## Crystals that contain molybdenum and their calculated formation energy and mean nearest-neighbour distance

We take 13 crystals that contain molybdenum and compare their formation energy and mean nearest-neighbour distance, calculated with r2SCAN-L using VASP 6.6.1. The mean atomic mass is not a calculated result. It follows directly from the formula.

\begin{tabular}{lrrrr}
\hline
crystal & structure & mean atomic mass (u) & formation energy (eV/atom) & mean nearest-neighbour distance (Å) \\
\hline
Mo2SiGe & Cmmm & 73.2 & 0.18 & 2.528 \\
WMoSiGe3 & Cm & 87.6 & 0.01 & 2.648 \\
VMo & Cmmm & 73.4 & -0.10 & 2.623 \\
Ta2WMo3 & P4/mmm & 138.9 & -0.15 & 2.769 \\
TiTaMo4 & Cmmm & 102.1 & -0.17 & 2.725 \\
Ta2NbMo3 & P4/mmm & 123.8 & -0.17 & 2.794 \\
MoP & NiAs type & 63.5 & -0.58 & 2.466 \\
TiMo3N4 & P-6m2 & 49.0 & -0.81 & 2.147 \\
TaMoN & P4/nmm & 97.0 & -0.84 & 2.204 \\
VMoN2 & P312 & 43.7 & -0.85 & 2.098 \\
ZrMoN2 & P312 & 53.8 & -1.01 & 2.230 \\
HfMoN2 & P312 & 75.6 & -1.05 & 2.233 \\
TiMoN2 & P312 & 43.0 & -1.11 & 2.146 \\
\hline
\end{tabular}

Sort by mean nearest-neighbour distance and the mean atomic mass mostly climbs along, though a few crystals step out of line. Mo2SiGe breaks this: its mean nearest-neighbour distance is larger than that of TaMoN, 2.528 Å against 2.204 Å, yet its mean atomic mass is lower, 73.2 u against 97.0 u.